For this exercise I calculated the Debye temperature and maximum zone-centre phonon frequency without LO shift of 8 crystals that contain aluminium with MACE-MPA-0+D3(BJ), running MACE, and collected the results in the table below. I did not calculate the mean atomic mass. It comes directly from the chemical formula.

| crystal | structure | elastic Debye temperature (K) | max. phonon at Γ, no LO shift (cm⁻¹) | mean atomic mass (u) |
|---|---|---|---|---|
| AlGaIn3N5 | R3m | 405.21 | 761 | 51.1 |
| Al3Ga3SbAs5 | Cm | 308.16 | 364 | 65.5 |
| AlInO3 | C2/m | 513.88 | 761 | 38.0 |
| AlIn7N8 | Cm | 396.70 | 614 | 58.9 |
| ScAlGa2O6 | R3 | 654.34 | 684 | 30.7 |
| HfTiAl4O10 | Amm2 | 656.31 | 859 | 30.9 |
| Al3SbAs2 | Pm | 317.47 | 353 | 58.8 |
| YAl3O6 | R3 | 738.14 | 759 | 26.6 |

On the whole, mean atomic mass falls as Debye temperature rises in this table, though not in every case. Not every pair fits. The mean atomic mass of AlIn7N8 is higher than that of Al3SbAs2 (58.9 u against 58.8 u), although the Debye temperature of AlIn7N8 is higher (396.70 K against 317.47 K). Averaged over the 4 crystals that contain oxygen, the Debye temperature is 640.67 K, against 356.88 K for the rest. Of all entries, YAl3O6 has the highest Debye temperature, at 738.14 K, and Al3Ga3SbAs5 the lowest, at 308.16 K.